### Computed basal-plane Drude plasma energy and product of resistivity and mean free path of crystals that contain silicon

Below are basal-plane Drude plasma energy and product of resistivity and mean free path for 14 crystals that contain silicon. Every value comes from r2SCAN calculations done in the unnamed code.

| crystal | basal-plane Drude plasma energy (eV) | resistivity × mean free path (×10⁻¹⁶ Ω m²) |
|---|---|---|
| YRh2Si2 (I4/mmm) | 3.659 | 15.87 |
| Pt2SiGe (P4/mmm) | 6.689 | 9.13 |
| TaSiSb (P4/nmm) | 2.527 | 41.65 |
| MoSi2C3 (P3m1) | 2.903 | 29.79 |
| Pt4SiGe (P4/mmm) | 5.936 | 11.49 |
| Ni2Pt2SiGe (P4mm) | 3.806 | 29.14 |
| Pd2SiGe (P4/mmm) | 6.774 | 8.98 |
| ZrWSi2 (P-6m2) | 4.753 | 10.61 |
| HfWSi (I4mm) | 3.613 | 21.05 |
| WMoSiB (P3m1) | 4.524 | 9.50 |
| HfCo2Si2 (I4/mmm) | 3.789 | 12.69 |
| Nb2Si (CdI2 type) | 5.476 | 12.31 |
| WMoSi4 (P4/mmm) | 2.319 | 55.82 |
| LaRuSi3 (I4mm) | 3.841 | 16.98 |

Set side by side, basal-plane Drude plasma energy and product of resistivity and mean free path mostly run against each other, a higher basal-plane Drude plasma energy going with a smaller product of resistivity and mean free path. Compared with WMoSiB, Pt4SiGe has a higher basal-plane Drude plasma energy, 5.936 eV against 4.524 eV, and nevertheless a larger product of resistivity and mean free path, 11.49 ×10⁻¹⁶ Ω m² against 9.50 ×10⁻¹⁶ Ω m². The largest product of resistivity and mean free path in the table belongs to WMoSi4 (55.82 ×10⁻¹⁶ Ω m²), the smallest product of resistivity and mean free path to Pd2SiGe (8.98 ×10⁻¹⁶ Ω m²). Averaged over the 3 crystals that contain molybdenum, the product of resistivity and mean free path is 31.70 ×10⁻¹⁶ Ω m². The remaining crystals average 17.26 ×10⁻¹⁶ Ω m².